Using SIESTA 5.4.2 at the WC level, we have calculated the minimum direct gap, mean nearest-neighbour distance and density of 7 crystals of four elements. The results are collected in the table below.

| crystal | minimum direct gap (eV) | mean nearest-neighbour distance (Å) | density (g/cm³) |
|---|---|---|---|
| BaSrPb2O6 (Imm2) | 0.39 | 2.2735 | 7.77 |
| KLaSn2O6 (P4/mmm) | 1.40 | 2.2047 | 6.18 |
| ZrTiSn2O6 (P4/mmm) | 1.15 | 2.1332 | 5.99 |
| Zr2HfSiO8 (Cm) | 3.56 | 1.9227 | 5.59 |
| Li2TaNbO6 (C2) | 3.69 | 1.9848 | 5.35 |
| Mg2Zn3CdSe6 (P3m1) | 1.16 | 2.5069 | 4.58 |
| Sr2MgB2Se6 (C2/m) | 1.22 | 2.2381 | 4.32 |

In broad terms, the minimum direct gap tends to be smaller where the mean nearest-neighbour distance is larger. Sr2MgB2Se6 and ZrTiSn2O6 run counter to this tendency. The mean nearest-neighbour distance of Sr2MgB2Se6 (2.2381 Å) exceeds that of ZrTiSn2O6 (2.1332 Å), whereas the minimum direct gap of Sr2MgB2Se6 (1.22 eV) is larger than that of ZrTiSn2O6 (1.15 eV). The minimum direct gap is largest for Li2TaNbO6, at 3.69 eV, and smallest for BaSrPb2O6, at 0.39 eV. These calculations give no indication of whether each crystal can be synthesised, and some of them have so far been proposed only on paper.